# Table of volume per atom and density for crystals that contain tungsten

Using UPET and PET-OMat-S, we calculated the volume per atom and density of 18 crystals that contain tungsten, and the table that follows lists them for each crystal.

| crystal | volume per atom (Å³) | density (g/cm³) |
|---|---|---|
| Nb2WO8 (Cmmm) | 12.4 | 6.05 |
| ZrWSe4 (P4/mmm) | 22.2 | 7.36 |
| Al3RuW (I4mm) | 14.6 | 8.32 |
| NbW2 (I4/mmm) | 16.8 | 15.17 |
| PtRu2W (Amm2) | 14.8 | 16.30 |
| TiW (R3) | 16.4 | 11.73 |
| Mn2WB4 (Immm) | 8.5 | 9.37 |
| Ti2VW2N5 (I4mm) | 9.8 | 9.93 |
| CoW2 (fluorite) | 15.9 | 14.82 |
| Hf3W3C5 (Cm) | 12.3 | 14.11 |
| NbWMo (P3m1) | 16.6 | 12.40 |
| Mn2WSn (Heusler) | 14.2 | 12.09 |
| HfTiW4 (F-43m) | 17.9 | 14.84 |
| Zn3WS6 (Fm-3m) | 21.5 | 4.43 |
| NbW2O8 (Amm2) | 12.3 | 7.23 |
| Sr2ZnWO6 (P2_1/c) | 13.1 | 6.61 |
| Ir2W (cubic Laves) | 15.7 | 20.05 |
| W2Mo (C2/m) | 16.0 | 15.99 |

The density ranges from 4.43 g/cm³ for Zn3WS6 up to 20.05 g/cm³ for Ir2W. The density and the volume per atom do not appear to be related in any clear way for these crystals. Density is the mean atomic mass divided by the volume per atom. With the mass in u and the volume in Å³, multiplying the quotient by 1.6605 gives the density in g/cm³. For the 3 crystals in the table that contain oxygen, the density averages 6.63 g/cm³. The other crystals have a mean density of 12.46 g/cm³.